The table below lists the net spin moment per atom and formation energy of 14 crystals of space group Cmmm. I calculated all values with PBE+U in VASP.

| crystal | net moment per atom (μB) | formation energy (eV/atom) |
|---|---|---|
| Ba2La2Mn4O11 | 0.842 | -2.809 |
| Cs4Ni3HgF12 | 0.100 | -2.485 |
| KEuCo4P4 | 0.777 | -0.717 |
| Ca4FeWO8 | 0.000 | -2.753 |
| Gd5Ga11Ni6 | 1.629 | -0.585 |
| MgCr3O6 | 0.800 | -2.203 |
| La4CrAgO8 | 0.000 | -2.986 |
| Gd5V2B7 | 2.706 | 0.043 |
| Sr2CoBi2O6 | 0.045 | -2.020 |
| Ca4NiMoO8 | 0.000 | -2.672 |
| CsMn2F7 | 0.000 | -2.826 |
| CoPt2IrO6 | 0.343 | -1.014 |
| Sr4FeMoO8 | 0.286 | -2.727 |
| LiLa4MnO8 | 0.000 | -3.358 |

Crystals with a larger net spin moment per atom mostly have a higher formation energy as well. Among the exceptions I count Ba2La2Mn4O11 and Sr2CoBi2O6. Here the crystal with the larger net spin moment per atom, Ba2La2Mn4O11 (0.842 μB against 0.045 μB), has the lower formation energy (-2.809 eV/atom against -2.020 eV/atom).